### Table of mean nearest-neighbour distance and band gap for sheets that contain scandium

Below are the mean nearest-neighbour distance and band gap of 9 sheets that contain scandium. They were calculated with LDA. The program was CP2K 2026.2.

\begin{tabular}{lrr}
\hline
crystal & mean nearest-neighbour distance (Å) & band gap (eV) \\
\hline
Sc2GeSe4 & 2.5922 & 0.000 \\
ScSnSbS4 & 2.6372 & 0.900 \\
ScTeCl & 2.6798 & 0.746 \\
ScSnSbSe4 & 2.7549 & 0.818 \\
ScGaGeTe4 & 2.7620 & 0.000 \\
ScGa2Sb3Te9 & 2.8407 & 0.000 \\
Sc2Bi2Te5Se & 2.8425 & 0.903 \\
ScSb3Te5Se & 2.8635 & 0.628 \\
ScSnSbTe4 & 2.9531 & 0.530 \\
\hline
\end{tabular}

Sorting these crystals by band gap gives no clear pattern in the mean nearest-neighbour distance.